Listed here are 13 point defects in crystals that contain antimony, each with its defect formation energy, maximum shift of a host atom and maximum gap near the Fermi level as calculated in the unnamed code at the r2SCAN+D3(BJ) level.

```
crystal       crystal structure                                                       defect  defect formation energy (eV)  max. shift of a host atom (Å)  max. gap near the Fermi level (eV)
KBi2SbO6                     R3                                  K vacancy, cell of 39 atoms                         3.667                          0.403                                2.51
Bi2Sb2Te3Se3                R3m                   Sb vacancy (site 2 of 2), cell of 29 atoms                         2.325                          0.188                                0.64
Mg3Sb2                    P-3m1                   Mg vacancy (6-fold site), cell of 44 atoms                         2.227                          0.098                                0.56
Al4GaSbAs4                  R3m                            Ga interstitial, cell of 41 atoms                         2.623                          0.140                                0.99
BiSb5Te6Se3                  Cm                   Te vacancy (site 5 of 6), cell of 44 atoms                         1.697                          0.399                                0.35
BiSb3Te6                     Cm                   Te vacancy (site 5 of 6), cell of 29 atoms                         1.562                          0.594                                0.49
Bi3SbTe6                     Pm            Sb-on-Te antisite (site 3 of 6), cell of 30 atoms                         0.928                          0.177                                0.52
BiSb3Te5Se                  R3m            Se-on-Te antisite (site 4 of 5), cell of 30 atoms                        -0.121                          0.067                                0.49
BiSb5Te9                     Cm            Bi-on-Sb antisite (site 4 of 5), cell of 30 atoms                        -0.341                          0.086                                0.37
Bi2Sb4Te9                    Cm                   Te vacancy (site 1 of 9), cell of 29 atoms                         1.567                          0.445                                0.50
Sb6Te4Se4S                   Cm                   Se vacancy (3-fold site), cell of 29 atoms                         1.523                          0.603                                0.63
Bi3Sb3Te5Se4                 Cm  Bi-on-Te antisite (next to 1 Bi and 2 Sb), cell of 30 atoms                         0.670                          0.288                                0.33
Sb2Se3                     Pnma                   Se vacancy (2-fold site), cell of 39 atoms                         1.385                          0.185                                0.42
```

On the whole, the maximum gap near the Fermi level follows the defect formation energy: where the defect formation energy is higher, the maximum gap near the Fermi level tends to be larger too. The Te vacancy in BiSb5Te6Se3 and the Sb-on-Te antisite in Bi3SbTe6 break the pattern: the Te vacancy in BiSb5Te6Se3 has the higher defect formation energy of the two (1.697 eV versus 0.928 eV), and still its maximum gap near the Fermi level (0.35 eV) is smaller than that of the Sb-on-Te antisite in Bi3SbTe6 (0.52 eV). The defect formation energy ranges from -0.341 eV for the Bi-on-Sb antisite in BiSb5Te9 up to 3.667 eV for the K vacancy in KBi2SbO6. The defect energies are for neutral defects, with the atoms exchanged with the pure elements.